In this experiment 16 point defects in crystals that contain hydrogen were calculated with HSE06@PBE in GPAW, and their maximum gap near the Fermi level and maximum atomic spin moment are set out below. Structural relaxation preceded these calculations and was done with r2SCAN.

| crystal | crystal structure | defect | max. gap near the Fermi level (eV) | max. spin moment of an atom (μB) |
|---|---|---|---|---|
| ZnH8Br2N4 | C2/m | N-on-Br antisite, cell of 30 atoms | 3.2 | 0.6 |
| Zn2PHO5 | P-1 | 12.5% Sb | 2.3 | 0.3 |
| Ba3SrH6Se12N2 | P-6 | P-doped, cell of 24 atoms | 0.9 | 0.3 |
| LiHS | Pmc2_1 | Sb-doped, cell of 24 atoms | 2.0 | 0.3 |
| Na2PHO4 | P2_1 | N-doped, cell of 32 atoms | 2.8 | 0.3 |
| MgAl2H8 | – | Al vacancy, sheet, cell of 43 atoms | 2.8 | 0.3 |
| LiH2N | I-4 | 12.5% C | 3.2 | 0.3 |
| Li4HN | I4_1/a | Si-doped, cell of 60 atoms | 1.0 | 0.2 |
| NaH2N | Fddd | N interstitial, cell of 33 atoms | 2.7 | 0.2 |
| CaH2 | Pnma | H interstitial, cell of 25 atoms | 2.2 | 0.1 |
| KH | rock salt | H interstitial, cell of 33 atoms | 2.9 | 0.0 |
| CsCaH3 | cubic perovskite | H vacancy, cell of 39 atoms | 3.0 | 0.0 |
| SrHBr | P4/nmm | Br vacancy, cell of 23 atoms | 3.1 | 0.0 |
| NaH | rock salt | H vacancy, cell of 53 atoms | 2.8 | 0.0 |
| RbH | rock salt | H vacancy, cell of 31 atoms | 2.6 | 0.0 |
| CsKHCl | P4mm | H vacancy, cell of 31 atoms | 2.5 | 0.0 |

Ordering the crystals by maximum atomic spin moment does not bring the maximum gap near the Fermi level into any recognisable order.